### Results for density of states near the Fermi level and substitution energy of point defects in crystals that contain molybdenum

For 15 point defects in crystals that contain molybdenum, the density of states near the Fermi level and substitution energy were calculated with PBEsol using Quantum ESPRESSO, and the values are given below.

```
crystal    crystal structure                                                             defect  DOS within 0.4 eV of the Fermi level (states/eV per atom)  substitution energy (eV)
MoSi3C4                 P3m1                                          P-doped, cell of 32 atoms                                                       0.27                       1.2
TaNbMoP3                  R3                                         As-doped, cell of 24 atoms                                                       0.38                       0.9
MoN                   P6_3mc                                          V-doped, cell of 32 atoms                                                       0.42                      -1.3
Co3Mo               P6_3/mmc                                         Mn-doped, cell of 24 atoms                                                       1.07                       0.9
TlMo6Se8                 R-3                                         Br-doped, cell of 30 atoms                                                       0.48                      -0.3
ZrHfMo4                F-43m                                         Ta-doped, cell of 24 atoms                                                       0.59                       0.5
IrMo3                  Pm-3n                                         Au-doped, cell of 32 atoms                                                       1.05                       1.0
W7Mo                    C2/m                                         Zr-doped, cell of 24 atoms                                                       0.47                      -0.1
ZrTiMoSi6                 P2                                         Na-doped, cell of 36 atoms                                                       0.34                       4.2
WMoN2                  P-3m1                                         Nb-doped, cell of 36 atoms                                                       0.44                      -1.7
MoGe2                 I4/mmm  Pb-doped, +1% biaxial strain in the (001) plane, cell of 27 atoms                                                       0.32                       4.7
Ti2MoCN2               P-6m2                                          P-doped, cell of 24 atoms                                                       0.57                       2.5
NbMo3CN3                P3m1                                          S-doped, cell of 32 atoms                                                       0.40                       1.7
HfMoN2                 P-6m2                                          W-doped, cell of 36 atoms                                                       0.51                       2.4
TaWMoN3                 P3m1                                          V-doped, cell of 24 atoms                                                       0.45                      -2.4
```

The highest density of states near the Fermi level in the table is found for Mn-doped Co3Mo (1.07 states/eV per atom), the lowest for P-doped MoSi3C4 (0.27 states/eV per atom). No consistent trend of the density of states near the Fermi level with the substitution energy could be identified in the table. The defect energies are calculated for neutral defects, with atoms exchanged with the pure elements.